### Point defects in crystals that contain zirconium: change in volume per atom and distance to the site's neighbours

This page collects change in volume per atom and distance to the site's neighbours for 15 point defects in crystals that contain zirconium. All values come from PET-OMat-S calculations in UPET.

| crystal | crystal structure | defect | change in volume (%) | mean distance to neighbours (Å) |
|---|---|---|---|---|
| ZrTi2N3 | P-3m1 | Nb-doped, cell of 24 atoms | 1.13 | 2.21 |
| ZrHfN2 | P-3m1 | Bi-doped, cell of 32 atoms | 2.06 | 2.45 |
| ZrHfSi2O8 | P-4m2 | 6.25% N | 0.23 | 1.91 |
| ZrTi4N5 | C2/m | Pb-doped, cell of 30 atoms | 4.81 | 2.41 |
| ZrPtGe | half-Heusler | Ta-doped, cell of 24 atoms | -0.84 | 2.61 |
| ZrHfTi2S8 | Pm | Cu-doped, cell of 24 atoms | 1.47 | 2.70 |
| ZrMo2 | cubic Laves | Mn-doped, cell of 24 atoms | -1.32 | 2.64 |
| ZrTi2 | P6/mmm | 25% Y | 2.79 | 3.15 |
| ZrZn2 | cubic Laves | Ag-doped, cell of 24 atoms | 1.08 | 2.66 |
| ZrO2 | Ccce | 12.5% Y, +1.5% biaxial strain in the (110) plane | 1.10 | 2.27 |
| Zr4CN3 | R-3m | 16.7% O | 0.04 | 2.34 |
| ZrHfTi2Si4 | Pm | 25% As | 2.02 | 2.70 |
| Zr3Ti2Si3 | P6_3/mcm | Nb-doped, cell of 32 atoms | -0.94 | 3.10 |
| ZrTi3N4 | C2/m | 16.7% Pb | 9.73 | 2.44 |
| Zr3HfO8 | P-42m | Nb-doped, cell of 24 atoms | -1.23 | 2.02 |

The table places ZrTi3N4 with 16.7% Pb at one end of the change in volume per atom range, with 9.73 %, and Mn-doped ZrMo2 at the other, with -1.32 %. We find no clear link between change in volume per atom and distance to the site's neighbours in these data.